**Table of outward shift of the neighbours, defect formation energy and maximum shift of a host atom for point defects in crystals that contain selenium**

The outward shift of the neighbours, defect formation energy and maximum shift of a host atom in this table come from PET-OMAD-S calculations in UPET and cover 12 point defects in crystals that contain selenium.

```
crystal,crystal structure,defect,mean outward shift of neighbours (Å),defect formation energy (eV),max. shift of a host atom (Å)
OsSe2,Pa-3,"Os-on-Se antisite, cell of 24 atoms",-0.08,3.0,0.102
ZnCd2Te2Se,P3m1,"Te vacancy (next to 1 Cd and 3 Zn), cell of 23 atoms",-0.09,2.8,0.918
Ga2Cu2Se3S,C2,"S vacancy, cell of 31 atoms",0.11,2.7,0.696
Ir3Te4Se4,P-1,"Ir-on-Te antisite (site 2 of 2), cell of 33 atoms",-0.11,2.3,0.333
CdHgTeSe,R3m,"Hg-on-Se antisite, cell of 28 atoms",0.28,2.3,0.341
AgBiSe2,R-3m,"Bi vacancy, cell of 27 atoms",0.22,1.6,0.256
CsSb2Se4,P-1,"Se-on-Sb antisite (3-fold site), cell of 28 atoms",0.08,1.3,0.670
Ge3TeSeS,Cm,"Ge-on-Se antisite, cell of 24 atoms",-0.12,1.3,0.194
Bi4P2Te5Se,P3m1,"Bi vacancy (site 2 of 4), cell of 35 atoms",-0.01,1.0,0.191
HgSe,P3_121,"Se-on-Hg antisite, cell of 24 atoms",0.15,0.8,0.493
Ge2Sb4Te5Se3,–,"Sb vacancy (site 2 of 4), sheet, cell of 27 atoms",-0.21,0.6,0.506
Zn3Hg2SeS4,R3m,"Zn-on-Hg antisite (next to 4 S), cell of 30 atoms",-0.17,-1.4,0.191
```

Of all entries, the Te vacancy in ZnCd2Te2Se has the largest maximum shift of a host atom, at 0.918 Å, and the Os-on-Se antisite in OsSe2 has the smallest, at 0.102 Å. Between maximum shift of a host atom and outward shift of the neighbours there is no clear pattern in this table.

The defects are neutral, and their energies are for atoms exchanged with the pure elements.